**Bulk modulus, Poisson's ratio and formation energy across crystals of space group R3m that contain arsenic**

For 15 crystals of space group R3m that contain arsenic I calculated the bulk modulus, Poisson's ratio and formation energy with MACE-MPA-0, using MACE 0.3.16, and collected the results in the table below. The mean atomic mass is listed for reference. It is fixed by the composition, not computed.

| crystal | mean atomic mass (u) | bulk modulus (GPa) | Poisson's ratio | formation energy (eV/atom) |
|---|---|---|---|---|
| Al2Ga3As2N3 | 45.50 | 93 | 0.35 | −0.368 |
| In5SbAs4 | 99.55 | 48 | 0.33 | −0.206 |
| Al8As4P3N | 38.90 | 87 | 0.33 | −0.536 |
| AlIn4As3P2 | 77.30 | 63 | 0.32 | −0.277 |
| Al3InSbAs3 | 67.79 | 62 | 0.32 | −0.321 |
| Ga2In5As7 | 88.43 | 53 | 0.32 | −0.254 |
| AlIn3SbAs3 | 89.75 | 52 | 0.32 | −0.237 |
| Al5As4P | 46.56 | 87 | 0.32 | −0.508 |
| Al5SbAs4 | 55.64 | 75 | 0.31 | −0.401 |
| Al4Sb2AsP | 57.17 | 66 | 0.31 | −0.303 |
| Al4AsP3 | 34.47 | 94 | 0.31 | −0.593 |
| ZnSnAsP | 72.50 | 50 | 0.30 | −0.171 |
| GaAlAs2 | 61.64 | 74 | 0.30 | −0.421 |
| ZnAlAsSe | 61.56 | 69 | 0.30 | −0.598 |
| Ga5SbAs4 | 77.01 | 56 | 0.28 | −0.292 |

There is a general tendency for the bulk modulus to be lower when the mean atomic mass is higher, but it is a tendency, not a strict rule. AlIn4As3P2 and ZnSnAsP go against the trend. The mean atomic mass is higher for AlIn4As3P2 (77.30 u versus 72.50 u), but the bulk modulus of AlIn4As3P2 (63 GPa) is higher than that of ZnSnAsP (50 GPa). Another exception: GaAlAs2 has a higher mean atomic mass than Al4Sb2AsP (61.64 u against 57.17 u), but its bulk modulus is higher, 74 GPa compared with 66 GPa. In this set, Al4AsP3 has the highest bulk modulus, 94 GPa, and In5SbAs4 the lowest, 48 GPa.

These numbers do not show which of the crystals can be made. Some of them have so far only been described on paper.